Using SIESTA 5.4.2 with PBE, we calculated the work function and density of states near the Fermi level of 13 films that contain nitrogen, and the results are collected in the table. Structures used here were relaxed beforehand with LDA.

\begin{tabular}{lrrrr}
\hline
crystal & crystal structure & film & work function (eV) & DOS within 0.2 eV of the Fermi level (states/eV per atom) \\
\hline
Nb2GaN3(11-20) & – & 9 Å, Ga at the surface & 4.515 & 0.264 \\
HfTi5N6(100) & C2/m & 13.5 Å & 2.849 & 0.388 \\
ZrTiN2(10-10) & R-3m & 4.5 Å & 3.455 & 0.473 \\
HfTiTaN3(11-20) & P3m1 & 9.2 Å & 2.967 & 0.477 \\
Sc2VN3(10-10) & P-3m1 & 5.2 Å & 2.533 & 0.512 \\
ZrHfN2(11-20) & P-6m2 & 7.8 Å & 3.203 & 0.526 \\
WMoN2(11-20) & P3m1 & 5.6 Å & 4.044 & 0.540 \\
TaNb2N3(11-20) & – & 9 Å, Ta at the surface & 4.052 & 0.546 \\
NbN(11-20) & – & 9 Å, Nb at the surface & 3.634 & 0.550 \\
ZrHf3N4(100) & Imm2 & 6.2 Å & 3.284 & 0.610 \\
WN(11-20) & WC type & 4.3 Å & 4.025 & 0.625 \\
TiMoN2(11-20) & P-6m2 & 8.6 Å & 3.697 & 0.655 \\
HfNbN2(11-20) & P-3m1 & 4.5 Å & 3.406 & 0.695 \\
\hline
\end{tabular}

Comparing work function with density of states near the Fermi level across the entries reveals no clear pattern.